# Density of states near the Fermi level and substitution energy for a set of point defects in crystals that contain gallium

The following table summarises the density of states near the Fermi level and substitution energy of 10 point defects in crystals that contain gallium, each calculated with PBE as implemented in CP2K 2026.2.

| crystal | crystal structure | defect | DOS within 0.4 eV of the Fermi level (states/eV per atom) | substitution energy (eV) |
|---|---|---|---|---|
| Ga3SbS4 | I4/mmm | Sn-doped, cell of 32 atoms | 0.4 | -0.5 |
| TiAlGa | I-4m2 | Zn-doped, cell of 24 atoms | 0.4 | 0.2 |
| YGa5Co | P4/mmm | Ni-doped, cell of 28 atoms | 0.4 | -0.1 |
| GaPt6Bi | P4/mmm | Ge-doped, cell of 32 atoms | 0.5 | 0.9 |
| Ga3Sb2As | P3m1 | Se-doped, cell of 24 atoms | 0.1 | 0.0 |
| GaInPt | half-Heusler | Sn-doped, cell of 24 atoms | 0.5 | 0.2 |
| GaIn2Te3 | P-3m1 | Si-doped, cell of 24 atoms | 0.5 | 0.9 |
| SrGa2H2 | P-3m1 | Zr-doped, cell of 40 atoms | 0.2 | 2.7 |
| Al3GaPN3 | P3m1 | In-doped, cell of 32 atoms | 0.1 | 2.6 |
| La3Ga2In3Tl | P3 | Pb-doped, cell of 27 atoms | 0.6 | 0.2 |

Among the crystals in the table, Zr-doped SrGa2H2 has the highest substitution energy (2.7 eV) and Sn-doped Ga3SbS4 has the lowest substitution energy (-0.5 eV). In this table, the density of states near the Fermi level and the substitution energy show no clear relation to each other.

We consider neutral defects only, and their energies are for atoms exchanged with the pure elements.